For 17 crystals of space group P4_2/mmc, the table gives the mean nearest-neighbour distance and density as calculated with PBEsol in Quantum ESPRESSO. The formula gives the mean atomic mass, so no calculation enters it.

| crystal | mean nearest-neighbour distance (Å) | density (g/cm³) | mean atomic mass (u) |
|---|---|---|---|
| NiO | 1.8633 | 6.46 | 37 |
| TaO2F | 1.9506 | 6.42 | 58 |
| PdO | 2.0284 | 8.18 | 61 |
| PtO | 2.0343 | 13.84 | 106 |
| LaTiAlPbO6 | 2.0755 | 7.52 | 52 |
| BaZrNbPbO6 | 2.2008 | 7.47 | 62 |
| PbO | 2.3849 | 9.41 | 112 |
| SbSe2F | 2.5110 | 3.86 | 75 |
| MnNi2Sb | 2.5515 | 8.84 | 74 |
| MnPtGe | 2.5654 | 10.38 | 108 |
| MnPtAs | 2.5877 | 10.19 | 108 |
| RbCuAgBr4 | 2.5953 | 4.03 | 82 |
| MnPtSn | 2.6814 | 10.36 | 123 |
| MnPtSb | 2.6915 | 10.33 | 124 |
| MnPtBi | 2.7632 | 11.78 | 153 |
| PbS | 2.7900 | 6.47 | 120 |
| TlAuPd2 | 2.7973 | 15.11 | 154 |

Of all crystals in the table, TlAuPd2 has the highest density (15.11 g/cm³) and SbSe2F the lowest (3.86 g/cm³). As a rule, where the density is higher, the mean atomic mass is higher too. The tendency does not hold for LaTiAlPbO6 and SbSe2F. With 7.52 g/cm³ against 3.86 g/cm³, LaTiAlPbO6 has the higher density, yet its mean atomic mass (52 u) is lower than that of SbSe2F (75 u). SbSe2F is less dense than LaTiAlPbO6 even though its atoms are heavier. The reason is that they take up more room: 32.116 Å³ per atom against 11.419 Å³. We see a steady rise of the density in the series NiO 6.46 g/cm³, PdO 8.18 g/cm³, PtO 13.84 g/cm³, in which one element moves down its group. The density of NiO (6.46 g/cm³) is close to that of PbS (6.47 g/cm³), while their mean atomic masses differ clearly: 37 u against 120 u.